Below you find the ionisation energy, band gap and electron affinity of 15 films with (110) faces that contain germanium. None of these values were measured. They were calculated with PBEsol in the unnamed code.

\begin{tabular}{lrrrrr}
\hline
crystal & crystal structure & film & ionisation energy (eV) & band gap (eV) & electron affinity (eV) \\
\hline
SiGeO4(110) & I4\_1md & 6.5 Å & 8.492 & 3.03 & 5.5 \\
SrGeF6(110) & Fm-3m & 11.9 Å & 8.177 & 4.86 & 3.3 \\
GeO2(110) & rutile & 15.6 Å & 7.809 & 1.44 & 6.4 \\
In2Ge2O7(110) & C2/m & 15.7 Å & 7.408 & 1.66 & 5.7 \\
ThGeO4(110) & I4\_1/amd & 12.8 Å & 7.092 & 3.46 & 3.6 \\
Ca2Ge3O8(110) & C2/m & 15.4 Å & 6.654 & 3.02 & 3.6 \\
LiGe2N3(110) & Cmc2\_1 & 4.8 Å & 5.446 & 2.16 & 3.3 \\
CdGeAs2(110) & I-42d & 12.6 Å & 4.985 & 0.58 & 4.4 \\
Ge3Sn(110) & C2/m & 8.0 Å, H-capped & 4.704 & 1.06 & 3.6 \\
In2GeTe(110) & I-42d & 9.0 Å & 4.620 & 0.74 & 3.9 \\
Ga2GeTe(110) & I-42d & 12.6 Å & 4.576 & 0.51 & 4.1 \\
SiGe(110) & zinc blende & 9.8 Å, H-capped & 4.470 & 0.98 & 3.5 \\
TiWSi2Ge2(110) & F222 & 4.1 Å & 4.351 & 0.00 & 4.3 \\
TiNiGe(110) & half-Heusler & 11.9 Å & 4.219 & 0.15 & 4.1 \\
Mg2Ge(110) & antifluorite & 9.0 Å & 3.841 & 0.22 & 3.6 \\
\hline
\end{tabular}

The band gap is largest for SrGeF6(110). Its value is 4.86 eV. The band gap is smallest for TiWSi2Ge2(110). Its value is 0.00 eV. Now compare the band gap with the ionisation energy. Crystals with a larger band gap mostly have a higher ionisation energy as well. This is a tendency, not a strict rule. Here is one exception. The band gap of Ca2Ge3O8(110) is 3.02 eV, and that of GeO2(110) is 1.44 eV. So Ca2Ge3O8(110) has the larger band gap. But the ionisation energy of Ca2Ge3O8(110) is lower: 6.654 eV, compared with 7.809 eV for GeO2(110). Here is one more case that does not follow the tendency. It concerns SiGe(110) and CdGeAs2(110). SiGe(110) has a larger band gap than CdGeAs2(110) (0.98 eV and 0.58 eV). But SiGe(110) has a lower ionisation energy (4.470 eV and 4.985 eV). The table contains 5 crystals that contain oxygen. For these, the mean band gap comes to 2.52 eV. For all others it comes to 1.13 eV.